We calculate elastic constant C33 and shear modulus for 15 crystals that contain phosphorus with PET-OMat-S+D3(BJ), using UPET, and list them below.

| crystal | C33 (GPa) | shear modulus (GPa) |
|---|---|---|
| InPS4 (I-4) | 35 | 12.0 |
| Zn2PBr (R3m) | 42 | 14.0 |
| YPS4 (I-4) | 34 | 16.6 |
| ZrPI (P3m1) | 34 | 19.1 |
| Be2PI (P3m1) | 47 | 20.1 |
| MgCdPb2P4 (I-4) | 70 | 20.6 |
| GaIn5As5P (P3m1) | 109 | 27.2 |
| AlInAsP (P3m1) | 138 | 31.9 |
| AlP (R-3m) | 168 | 42.1 |
| InBSbP (R3m) | 172 | 42.4 |
| Ga2AsP (P3m1) | 160 | 43.1 |
| Al2Ga2InP5 (R3m) | 162 | 43.2 |
| Al4GaP5 (R3m) | 170 | 48.3 |
| Al2GaP3 (P3m1) | 170 | 48.5 |
| Al2GaP2N (I-4m2) | 136 | 61.3 |

As a rule, where the shear modulus is higher, the elastic constant C33 is higher too. Compare Al2GaP2N with InBSbP: the shear modulus of Al2GaP2N is higher at 61.3 GPa (against 42.4 GPa), but its elastic constant C33 of 136 GPa is lower than the 172 GPa of InBSbP.